Calculated effective electron mass, effective hole mass, energy above the bulk and electron affinity of sheets that contain selenium

The table below gives the effective electron mass, effective hole mass, energy above the bulk and electron affinity of 8 sheets that contain selenium, calculated with PBE+D3(BJ) in VASP.

| crystal | form | electron mass (mₑ) | hole mass (mₑ) | energy above the bulk (J/m²) | electron affinity (eV) |
|---|---|---|---|---|---|
| Ta2Se5 | single layer | 0.364 | 0.40 | 0.3 | 5.32 |
| GeSn2Se6 | single layer | 0.306 | 0.33 | 0.4 | 5.34 |
| HfSn2Se6 | single layer | 0.419 | 0.28 | 0.4 | 5.51 |
| HfSnSe4 | single layer | 0.479 | 0.27 | 0.4 | 5.16 |
| Bi2Se3 | 2 layers | 0.103 | 0.42 | 0.4 | 5.09 |
| Bi2Sb4Te3Se6 | 2 layers | 0.096 | 0.34 | 0.4 | 4.71 |
| BiSb5Te6Se3 | single layer | 0.099 | 0.23 | 0.4 | 4.29 |
| ZnCd3Se4 | 5 layers | 0.141 | 0.27 | 0.5 | 4.82 |

The electron affinity ranges from 4.29 eV for BiSb5Te6Se3 to 5.51 eV for HfSn2Se6. The electron affinity and the effective electron mass tend to rise together: crystals with a larger electron affinity mostly show a larger effective electron mass. For GeSn2Se6 and HfSnSe4 the tendency is reversed. The electron affinity is 5.34 eV for GeSn2Se6 and 5.16 eV for HfSnSe4, while the effective electron mass is 0.306 mₑ and 0.479 mₑ, so that the effective electron mass of GeSn2Se6 is smaller despite its larger electron affinity.